Minimum direct gap and mean nearest-neighbour distance for a set of sheets that contain tin

For 13 sheets that contain tin, we calculated the minimum direct gap and mean nearest-neighbour distance with PBE, using CP2K 2026.2. The results are collected in the table.

| crystal | minimum direct gap (eV) | mean nearest-neighbour distance (Å) |
|---|---|---|
| ZnSnO2 | 3.334 | 2.0929 |
| GeSn2S6 | 1.455 | 2.5002 |
| CdSnCl6 | 2.743 | 2.5267 |
| PtSnSe3S | 1.154 | 2.5305 |
| GeSnSe3S | 0.435 | 2.5846 |
| Sn3Se2S4 | 1.024 | 2.6485 |
| ZrSn3Se4S4 | 0.685 | 2.6544 |
| Sn2SeS | 1.238 | 2.6727 |
| GeSn3TeSe2S | 1.084 | 2.6884 |
| Sn4TeSe4S3 | 0.744 | 2.7053 |
| SnPbSe2 | 1.100 | 2.7710 |
| SnI2 | 2.467 | 3.2354 |
| SnPbI4 | 2.576 | 3.2462 |

Of all crystals in the table, ZnSnO2 has the largest minimum direct gap (3.334 eV), and GeSnSe3S has the smallest minimum direct gap (0.435 eV). If you sort the crystals by minimum direct gap, the mean nearest-neighbour distance column shows no clear pattern. Averaged over the 8 crystals that contain selenium, the minimum direct gap comes to 0.933 eV. The other crystals average 2.515 eV.